Calculated with r2SCAN in VASP 6.6.1, the band gap, electron affinity and surface energy of 14 films with (11-20) faces are collected in the table below.

| crystal | crystal structure | film | band gap (eV) | electron affinity (eV) | surface energy (J/m²) |
|---|---|---|---|---|---|
| NaBiF4(11-20) | R-3m | 6.0 Å | 4.2 | 2.3 | 0.4 |
| Y2ScAlO6(11-20) | P-6m2 | 3.5 Å | 4.1 | 2.0 | 1.1 |
| Ca2TeSe(11-20) | R3m | 9.5 Å | 2.9 | 2.5 | 0.4 |
| MgZnO2(11-20) | P3m1 | 9.8 Å | 2.6 | 3.3 | 1.4 |
| MgCdTe2(11-20) | P3m1 | 9.2 Å | 2.5 | 3.4 | 0.3 |
| Cd2PI(11-20) | P3m1 | 8.7 Å | 1.7 | 3.8 | 0.3 |
| Ga2SbAs(11-20) | P3m1 | 8.3 Å | 1.3 | 3.8 | 0.5 |
| AlGaSbAs(11-20) | P3m1 | 8.4 Å | 1.3 | 3.9 | 0.6 |
| Al2SbAs(11-20) | R3m | 8.4 Å | 1.2 | 4.1 | 0.7 |
| Rb2PdC2(11-20) | P-3m1 | 8.0 Å | 1.0 | 1.6 | 0.4 |
| In5P3N2(11-20) | R3m | 7.8 Å | 0.9 | 4.5 | 0.6 |
| GeTe(11-20) | R3m | 6.3 Å | 0.8 | 4.3 | 0.4 |
| ScInN2(11-20) | R-3m | 11.5 Å | 0.6 | 3.6 | 2.3 |
| AlGa4Sb2As3(11-20) | R3m | 6.2 Å | 0.4 | 4.7 | 0.6 |

As a rule, a larger band gap goes with a smaller electron affinity in this table, though not in every case. Against the tendency, MgCdTe2(11-20) has a larger band gap than Rb2PdC2(11-20) (2.5 eV against 1.0 eV) and still an electron affinity that is larger, 3.4 eV against 1.6 eV. Of all entries, NaBiF4(11-20) has the largest band gap, at 4.2 eV, and AlGa4Sb2As3(11-20) the smallest, at 0.4 eV. Band gap averages 1.1 eV among the 4 crystals that contain arsenic and 2.1 eV among the others.